**Scandium-doped crystals that contain oxygen: change in volume per atom, maximum gap near the Fermi level and distance to the site's neighbours**

We calculated change in volume per atom, maximum gap near the Fermi level and distance to the site's neighbours for 6 scandium-doped crystals that contain oxygen. All values come from PBE calculations carried out in the unnamed code.

| crystal | crystal structure | defect | change in volume (%) | max. gap near the Fermi level (eV) | mean distance to neighbours (Å) |
|---|---|---|---|---|---|
| Y2O3 | P-3m1 | Sc-doped, cell of 45 atoms | -0.61 | 4.11 | 2.386 |
| SrCeO3 | P3m1 | Sc-doped, cell of 30 atoms | -2.19 | 2.00 | 2.296 |
| ZrO2 | P2_1/c | Sc-doped, cell of 24 atoms | -0.26 | 3.74 | 2.198 |
| TiMn2SnO6 | R3 | Sc-doped, cell of 40 atoms | -0.03 | 0.73 | 2.138 |
| BaZrO3 | I4/mcm | Sc-doped, cell of 30 atoms | 0.05 | 3.18 | 2.126 |
| Zr3HfO8 | Pmm2 | Sc-doped, cell of 24 atoms | -0.11 | 4.13 | 2.096 |

In most pairs of crystals, the one with the larger distance to the site's neighbours has the smaller change in volume per atom. The tendency does not hold for Sc-doped Y2O3 and Sc-doped SrCeO3. Although the distance to the site's neighbours of Sc-doped Y2O3 is larger (2.386 Å compared with 2.296 Å), its change in volume per atom of -0.61 % is larger than the -2.19 % of Sc-doped SrCeO3.